The table lists the band gaps of 9 crystals that contain germanium, calculated with PBE0 in VASP. All structures used here had previously been relaxed with rev-vdW-DF2. Unlike the other columns, the mean atomic mass is not calculated but taken from the formula of each crystal. Not all of these crystals have necessarily been made. Such calculations cannot tell which can be, and some exist only on paper.

```
crystal      structure  mean atomic mass (u)  band gap (eV)
GeBi4Te7         P-3m1                   150           1.29
ScGe2SbTe5        P3m1                   106           1.26
Ge2Bi2Te5          R3m                   133           0.87
Ge2SeS            Amm2                    64           1.53
Sc2Ge2Se5        P-3m1                    70           1.86
GeSn3S4             Cm                    70           1.46
Sc2Ge2Se2S3       P3m1                    54           2.00
Sc2Ge2SeS4        P3m1                    49           1.99
Ge2Sb2Te5        P-3m1                   114           1.11
```

- The band gap ranges from 0.87 eV for Ge2Bi2Te5 to 2.00 eV for Sc2Ge2Se2S3.
- On the whole, the crystals whose mean atomic mass is higher are those whose band gap is smaller.
- GeBi4Te7 and Ge2Sb2Te5 go against this tendency. The mean atomic mass of GeBi4Te7 is higher (150 u against 114 u), while its band gap is larger: 1.29 eV against 1.11 eV.
- Of the crystals listed, 4 contain selenium. Their mean band gap is 1.84 eV, while that of the others is 1.20 eV.